**Table of gap between filled and empty levels and defect formation energy for oxygen interstitials**

The table below lists the gap between filled and empty levels and defect formation energy of 9 oxygen interstitials, as I calculated them with PBE in CP2K 2026.2.

| crystal | crystal structure | defect | gap between filled and empty levels (eV) | defect formation energy (eV) |
|---|---|---|---|---|
| LiTaO3 | R-3 | O interstitial, cell of 41 atoms | 3.9 | 1.21 |
| LuYTa2O8 | C2 | O interstitial, cell of 25 atoms | 3.6 | 1.55 |
| ZrHfO4 | Pc | O interstitial, cell of 25 atoms | 3.6 | 1.68 |
| ScInO3 | P6_3/mmc | O interstitial, cell of 31 atoms | 2.1 | 1.44 |
| Cs3Sb2Cl9 | P321 | O interstitial, cell of 29 atoms | 1.9 | 0.65 |
| ScGaN2 | Cm | O interstitial, +1% biaxial strain in the (11-20) plane, cell of 33 atoms | 1.9 | -0.32 |
| MgZnO2 | P-4m2 | O interstitial, cell of 33 atoms | 1.8 | 1.48 |
| Si | diamond | O interstitial, cell of 55 atoms | 0.8 | -2.28 |
| In4As3P | P-43m | O interstitial, cell of 33 atoms | 0.0 | -1.28 |

The gap between filled and empty levels tends to grow with the defect formation energy, with some exceptions. The tendency does not hold for the O interstitial in MgZnO2 and the O interstitial in LiTaO3. The defect formation energy of the O interstitial in MgZnO2 is higher (1.48 eV against 1.21 eV), but its gap between filled and empty levels (1.8 eV) is smaller than that of the O interstitial in LiTaO3 (3.9 eV). I split the table into the 5 crystals that contain oxygen and the others. The mean gap between filled and empty levels is 3.0 eV for the first group and 1.1 eV for the second. The gap between filled and empty levels ranges from 0.0 eV for the O interstitial in In4As3P to 3.9 eV for the O interstitial in LiTaO3. I consider only neutral defects, with energies given for atoms exchanged with the pure elements.